Formation energy and net spin moment per atom for a set of crystals that contain cobalt

For 8 crystals that contain cobalt, the formation energy and net spin moment per atom were calculated with PBE using VASP. The results are given in the table. The mean atomic mass in the table is determined by the composition alone and is not an output of the calculations.

| crystal | structure | formation energy (eV/atom) | net moment per atom (μB) | mean atomic mass (u) |
|---|---|---|---|---|
| Mn3Fe9Co4 | Pmmm | 0.027 | 2.049 | 56 |
| Fe2CoRhN | P4/mmm | 0.022 | 1.399 | 58 |
| HfFeCo3Ni3 | P4mm | -0.186 | 0.972 | 73 |
| Co3Mo3B | Fd-3m | -0.034 | 0.371 | 68 |
| Cd3CoNi3Ag | P4mm | 0.204 | 0.295 | 85 |
| LaCoCu12 | Fm-3c | -0.069 | 0.000 | 69 |
| Hf6Co8Ni8P7 | Fm-3m | -0.750 | 0.000 | 77 |
| Hf2AlCo3 | P6_3/mmc | -0.493 | 0.000 | 93 |

Crystals with a higher mean atomic mass tend to have a smaller net spin moment per atom, although not without exception. One deviation concerns Cd3CoNi3Ag and LaCoCu12: with 85 u against 69 u, Cd3CoNi3Ag has the higher mean atomic mass, yet its net spin moment per atom, 0.295 μB, is larger than the 0.000 μB of LaCoCu12. The 3 crystals that contain iron have a mean net spin moment per atom of 1.473 μB, compared with 0.133 μB for the others.